**Crystals of space group Cm compared by band gap and formation energy**

Below are PBEsol values of band gap and formation energy for 20 crystals of space group Cm, obtained with Quantum ESPRESSO. The mean atomic mass requires no calculation beyond the formula.

```
crystal         band gap (eV)  formation energy (eV/atom)  mean atomic mass (u)
Al7GaN8                 3.754                       -1.38                 23.17
TaNbO5                  2.076                       -2.81                 50.55
GeSnC2                  1.955                        0.59                 53.84
ScGa3In2N6              1.129                       -0.56                 47.32
ZrHfW2N4O4              1.125                       -1.76                 63.12
Al6GaSbAs6              1.025                       -0.36                 57.35
Sc4AlGa3In2N10          0.929                       -0.96                 39.28
Al5GaSbAs3P2            0.855                       -0.37                 51.09
Al4GaB3P8               0.573                       -0.27                 28.62
B4Sb3P                  0.317                        0.27                 54.94
Al2In4Sb2AsP3           0.205                       -0.21                 77.05
AlGa7Sb3As5             0.000                       -0.23                 78.43
CoNiPt2Ir4Si8           0.000                       -0.72                 93.83
Y3Sc4N7                 0.000                       -1.94                 38.90
Pd2Pt2SiGe              0.000                       -0.57                117.29
AlB5As2N4               0.000                       -0.38                 23.91
La4B2N2O3               0.000                       -2.13                 59.39
In4AsN3                 0.000                        0.11                 72.03
In2B4P3N3               0.000                       -0.14                 33.99
Ga5InSb3As3             0.000                       -0.16                 87.79
```

The formation energy appears unrelated to the band gap within this set. A mean formation energy of -2.23 eV/atom holds for the 3 crystals that contain oxygen, compared with -0.43 eV/atom for the others.